For 9 crystals of four elements, the effective electron mass, effective hole mass and band gap were calculated with MGGAC, using VASP. The results are gathered in the table below. Before these calculations, the structures had been relaxed with another method, PBEsol. We should keep in mind that the mean atomic mass is taken from the formula. It is not a calculated result.

| crystal | electron mass (mₑ) | hole mass (mₑ) | band gap (eV) | mean atomic mass (u) |
|---|---|---|---|---|
| GaInAu2S4 (P222_1) | 0.1 | 0.285 | 0.50 | 88.3 |
| Mg2ZnHgTe4 (Cm) | 0.2 | 0.500 | 2.11 | 103.1 |
| AlInAu2S4 (P222_1) | 0.3 | 1.120 | 1.34 | 83.0 |
| Mg2ZnPbTe4 (Cm) | 0.4 | 0.580 | 1.73 | 103.9 |
| BaSrSnO4 (Cmc2_1) | 0.4 | 2.172 | 3.98 | 58.2 |
| NbCu3Te3Se (R3m) | 1.1 | 0.421 | 1.12 | 93.2 |
| NbAg3Te3Se (R3m) | 1.2 | 0.460 | 1.21 | 109.8 |
| NbAu3Te3Se (R3m) | 1.2 | 0.325 | 1.17 | 143.2 |
| Li3NbTe3Se (R3m) | 1.5 | 1.104 | 2.01 | 71.9 |

Crystals with a larger effective hole mass tend to have a larger band gap as well. The tendency is not without exceptions. Compare AlInAu2S4 with Mg2ZnHgTe4: the effective hole mass of AlInAu2S4, 1.120 mₑ, is larger than the 0.500 mₑ of Mg2ZnHgTe4, and yet the band gap of AlInAu2S4, 1.34 eV, is smaller than that of Mg2ZnHgTe4, 2.11 eV. The 6 crystals that contain tellurium have a mean effective hole mass of 0.565 mₑ, while the others average 1.192 mₑ. The effective hole mass ranges from 0.285 mₑ for GaInAu2S4 to 2.172 mₑ for BaSrSnO4.